Computed band gap, lattice parameter a and Young's modulus for crystals of space group Pm-3m that contain fluorine

The table covers 6 crystals of space group Pm-3m that contain fluorine. Each row gives the band gap, lattice parameter a and Young's modulus as calculated with r2SCAN in VASP 6.6.1.

```
crystal  band gap (eV)   a (Å)  Young's modulus (GPa)
K3SeF             2.95  5.0957                  40.73
K3SF              3.10  5.0176                  41.22
K3TeF             3.12  5.2562                  38.76
CaCd3F8           4.29  5.4166                  99.67
Ca3PbF8           5.50  5.5763                  98.27
Ca3CdF8           5.82  5.4405                 109.67
```

There is a tendency for the Young's modulus to be higher where the band gap is larger. The trend breaks for K3TeF and K3SeF. Although K3TeF has the larger band gap of the two (3.12 eV and 2.95 eV), its Young's modulus is lower, at 38.76 GPa against 40.73 GPa. The 3 crystals that contain potassium have a mean Young's modulus of 40.24 GPa, against 102.54 GPa for the rest.